## The surface energy, electron affinity and ionisation energy of films with (100) faces

For 13 films with (100) faces, the table shows the surface energy, electron affinity and ionisation energy. These were obtained from PBEsol calculations in Quantum ESPRESSO.

| crystal | crystal structure | film | surface energy (J/m²) | electron affinity (eV) | ionisation energy (eV) |
|---|---|---|---|---|---|
| RbNaLi2O2(100) | Pmn2_1 | 3.4 Å | 0.445 | 1.3 | 2.9 |
| KH2N(100) | P4_2/ncm | 5.0 Å | 0.108 | 1.4 | 3.5 |
| CsNa3O2(100) | C2/m | 20.1 Å | 0.237 | 1.5 | 2.8 |
| LaClO(100) | P4/nmm | 4.1 Å | 0.517 | 2.2 | 7.0 |
| Sr2MgB2S6(100) | C2/m | 4.8 Å | 0.526 | 2.4 | 4.4 |
| YSc2InN4(100) | I-4m2 | 6.9 Å | 1.079 | 2.9 | 3.8 |
| AlGa4P5(100) | I-4m2 | 3.9 Å | 0.727 | 3.8 | 5.7 |
| NbGaO4(100) | C2/m | 6.0 Å | 0.566 | 3.9 | 7.6 |
| Cd5TeSe2S2(100) | I-4m2 | 8.6 Å | 0.326 | 4.3 | 5.4 |
| AlIn2N3(100) | Cmc2_1 | 5.1 Å | 1.695 | 4.5 | 4.9 |
| AlNO4(100) | P2_1 | 11.6 Å | -0.827 | 4.9 | 6.8 |
| Mg2SiSnN4(100) | I-4 | 9.4 Å | 2.886 | 5.1 | 5.2 |
| SiGeO4(100) | Cmmm | 15.2 Å | 1.287 | 5.2 | 8.0 |

The electron affinity ranges from 1.3 eV for RbNaLi2O2(100) to 5.2 eV for SiGeO4(100). Most crystals with a larger electron affinity also have a higher ionisation energy. The rule is not strict. Compare AlIn2N3(100) with LaClO(100). The electron affinity is larger for AlIn2N3(100) (4.5 eV) than for LaClO(100) (2.2 eV). Still, the ionisation energy of AlIn2N3(100) is lower, at 4.9 eV against 7.0 eV. The tendency also fails for Mg2SiSnN4(100) and NbGaO4(100). Of the two, Mg2SiSnN4(100) has the larger electron affinity, 5.1 eV against 3.9 eV. Even so, its ionisation energy of 5.2 eV is lower than the value of 7.6 eV for NbGaO4(100).